For 8 films with (100) faces, the surface energy, work function and maximum atomic spin moment were calculated with PBEsol using VASP, and the results are collected in the table.

| crystal | crystal structure | film | surface energy (J/m²) | work function (eV) | max. spin moment of an atom (μB) |
|---|---|---|---|---|---|
| GdNiSi(100) | P4/nmm | 4.0 Å | 1.506 | 3.273 | 6.817 |
| Mn2CuSn(100) | Ama2 | 6.4 Å | 1.429 | 4.460 | 3.268 |
| FeNi(100) | Pmmn | 7.5 Å | 2.676 | 4.276 | 2.917 |
| CaMn2Ge2(100) | I4/mmm | 7.9 Å | 1.609 | 4.027 | 2.897 |
| FeCoTe2(100) | Imm2 | 7.9 Å | 0.798 | 4.580 | 1.945 |
| CoRu3(100) | Imm2 | 8.0 Å | 3.491 | 4.581 | 1.623 |
| TiVO4(100) | I-4m2 | 7.5 Å | 0.566 | 4.668 | 0.991 |
| CeZnSbO(100) | P4/nmm | 8.2 Å | 0.798 | 2.838 | 0.874 |

The values did not reveal any clear link between the maximum atomic spin moment and the work function.